# Ionisation energy, minimum direct gap and electron affinity in films that contain selenium

The table lists the ionisation energy, minimum direct gap and electron affinity of 13 films that contain selenium, calculated with PBE in VASP. The crystal structures had been relaxed beforehand with PBEsol.

| crystal | crystal structure | film | ionisation energy (eV) | minimum direct gap (eV) | electron affinity (eV) |
|---|---|---|---|---|---|
| Cd2TeSe(11-20) | R3m | 6.7 Å | 5.4 | 1.5 | 3.90 |
| Mg5Se2S3(010) | Cm | 8.2 Å | 6.3 | 3.0 | 3.26 |
| ZnHg4Se5(11-20) | R3m | 6.4 Å | 5.3 | 0.9 | 4.45 |
| SnSeS(110) | Imma | 13.3 Å | 5.8 | 0.5 | 5.30 |
| Pb2SeS(11-20) | R-3m | 4.2 Å | 4.8 | 1.8 | 3.11 |
| SnPb4TeSe4(11-20) | R3m | 8.7 Å | 4.5 | 0.8 | 3.72 |
| Cu4SeO(110) | P-43m | 13.2 Å | 5.1 | 0.5 | 4.68 |
| Cd3TeSeS(11-20) | P3m1 | 4.3 Å | 5.6 | 2.0 | 3.60 |
| GeSnTeSe(11-20) | R3m | 8.4 Å | 4.6 | 0.7 | 4.01 |
| ZrHfSe4(100) | I-4m2 | 7.9 Å | 5.4 | 0.8 | 4.98 |
| RbBSe3(010) | P2_1/c | 18.4 Å | 3.8 | 1.8 | 2.10 |
| CdSe(11-20) | wurtzite | 6.5 Å | 5.8 | 1.8 | 3.99 |
| GaCuSe2(110) | I-42d | 9.9 Å | 5.1 | 1.0 | 4.10 |

Across the table, minimum direct gap and electron affinity tend to run in opposite directions: crystals with a larger minimum direct gap mostly have a smaller electron affinity. The tendency does not hold for GaCuSe2(110) relative to SnPb4TeSe4(11-20): with 1.0 eV against 0.8 eV, GaCuSe2(110) has the larger minimum direct gap, but its electron affinity of 4.10 eV is larger than that of SnPb4TeSe4(11-20), 3.72 eV.